## Calculated values of maximum shift of a host atom, outward shift of the neighbours and maximum gap near the Fermi level across point defects in crystals that contain germanium

The table below collects the maximum shift of a host atom, outward shift of the neighbours and maximum gap near the Fermi level for 13 point defects in crystals that contain germanium. Every value comes from a PBEsol calculation carried out in VASP 6.6.1.

| crystal | crystal structure | defect | max. shift of a host atom (Å) | mean outward shift of neighbours (Å) | max. gap near the Fermi level (eV) |
|---|---|---|---|---|---|
| GeSnTeSe | R3m | Sn vacancy, cell of 27 atoms | 0.174 | 0.131 | 0.35 |
| Si2GeSn3N8 | Pm | N vacancy (site 8 of 8), cell of 27 atoms | 0.267 | -0.158 | 0.68 |
| GeSn3O8 | P2/m | Ge-on-Sn antisite (site 1 of 2), cell of 24 atoms | 0.128 | -0.111 | 0.56 |
| Cs2Ge2Br3Cl3 | Cm | Br-on-Cl antisite (1-fold site), cell of 30 atoms | 0.103 | 0.103 | 0.70 |
| Si5GeN8 | Pm | N vacancy (site 7 of 8), cell of 27 atoms | 0.140 | -0.082 | 1.23 |
| ZnGeP2 | I-42d | P-on-Ge antisite, cell of 32 atoms | 0.075 | -0.059 | 0.75 |
| SiGe4SnN8 | C2/m | Sn-on-Ge antisite (4-fold site), cell of 28 atoms | 0.134 | 0.107 | 1.56 |
| SiGeSn2O8 | Immm | Si-on-Sn antisite, cell of 24 atoms | 0.206 | -0.158 | 1.18 |
| ZrHfGe2O8 | P422 | O vacancy, cell of 23 atoms | 0.338 | -0.335 | 2.54 |
| SiGe2SnO8 | Cmmm | Ge vacancy, cell of 23 atoms | 0.157 | 0.102 | 1.93 |
| HfSiGeSnO8 | I-4m2 | O vacancy (2-fold site), cell of 23 atoms | 0.283 | -0.271 | 1.13 |
| Si2GeN4 | I-42d | Si-on-Ge antisite, cell of 28 atoms | 0.089 | -0.088 | 3.28 |
| SiGeO4 | P-42_1m | O vacancy (next to 1 Ge and 2 Si), cell of 23 atoms | 0.449 | -0.047 | 2.47 |

Among the crystals listed, the largest maximum gap near the Fermi level belongs to the Si-on-Ge antisite in Si2GeN4 (3.28 eV) and the smallest maximum gap near the Fermi level to the Sn vacancy in GeSnTeSe (0.35 eV). In this table, the maximum shift of a host atom and the maximum gap near the Fermi level show no clear relation to each other.